Below are minimum direct gap, electron affinity and ionisation energy of 13 films that contain oxygen. All values were calculated in GPAW 26.7.0 with PBEsol. Before these calculations, each structure was relaxed with PBE.

| crystal | crystal structure | film | minimum direct gap (eV) | electron affinity (eV) | ionisation energy (eV) |
|---|---|---|---|---|---|
| CdO(110) | zinc blende | 5.5 Å | 0.845 | 4.77 | 5.6 |
| MgBeO2(11-20) | P3m1 | 4.5 Å | 3.270 | 2.25 | 5.5 |
| MgSiO3(0001) | R-3 | 4.6 Å | 3.524 | 1.19 | 4.5 |
| Zr3Se2O4(100) | – | 7 Å, Se at the surface | 0.195 | 5.26 | 5.5 |
| Au2O3(010) | Fdd2 | 13.0 Å | 0.243 | 5.98 | 6.2 |
| TiO2(001) | P4_2/mnm | 8.9 Å | 2.485 | 3.97 | 6.4 |
| GeO2(001) | – | 7 Å, Ge at the surface | 0.279 | 6.63 | 6.9 |
| MgO(110) | rock salt | 7.5 Å | 1.834 | 2.89 | 4.7 |
| ZrHfTi2O8(100) | I-4m2 | 10.2 Å | 2.926 | 4.32 | 7.2 |
| BaO(110) | rock salt | 7.9 Å | 1.878 | 1.08 | 2.8 |
| Ga2O3(100) | C2/m | 12.1 Å | 1.936 | 5.16 | 7.1 |
| ZnBeO2(110) | I-42d | 4.6 Å | 2.723 | 3.62 | 6.3 |
| ZrTiO4(100) | I-4m2 | 5.9 Å | 2.671 | 4.29 | 6.8 |

As the minimum direct gap rises, the electron affinity mostly falls. Compared with BaO(110), ZrHfTi2O8(100) has the larger minimum direct gap (2.926 eV against 1.878 eV), yet its electron affinity of 4.32 eV is larger than the 1.08 eV of BaO(110).

The minimum direct gap ranges from 0.195 eV for Zr3Se2O4(100) to 3.524 eV for MgSiO3(0001). The mean minimum direct gap is 2.876 eV among the 3 crystals that contain magnesium and 1.618 eV among the others.